Exercise: volume per atom and band gap for a set of crystals of space group Pm that contain oxygen

For this exercise, the volume per atom and band gap of 14 crystals of space group Pm that contain oxygen were calculated with r2SCAN, using the unnamed code, and collected in the table below. The mean atomic mass needed no calculation of the kind described above, since it followed from the formula alone.

| crystal | volume per atom (Å³) | band gap (eV) | mean atomic mass (u) |
|---|---|---|---|
| Mg4ZnCdO6 | 10.0 | 3.19 | 31 |
| ZrHfTi2O8 | 18.5 | 3.19 | 41 |
| K2TaNbO6 | 12.8 | 2.45 | 45 |
| TaNbP2O10 | 12.3 | 2.37 | 35 |
| Mg2ZnCdO4 | 12.8 | 1.73 | 36 |
| ZrWO5 | 13.6 | 1.31 | 51 |
| Al2Cu2S3O | 15.1 | 1.07 | 37 |
| HfMoO5 | 13.5 | 1.01 | 51 |
| Zn3CdSO3 | 14.9 | 0.69 | 49 |
| TaNbBi2O10 | 15.0 | 0.27 | 61 |
| Hf2NbWO8 | 12.1 | 0.00 | 63 |
| Ti2NbWO8 | 11.0 | 0.00 | 42 |
| In2AgAu5O4 | 19.2 | 0.00 | 116 |
| HfTi2TaO8 | 11.4 | 0.00 | 49 |

On the whole, the mean atomic mass was lower where the band gap was larger. One exception was ZrWO5. Its band gap of 1.31 eV was larger than the 0.00 eV of Ti2NbWO8, but its mean atomic mass of 51 u was higher than the 42 u of Ti2NbWO8.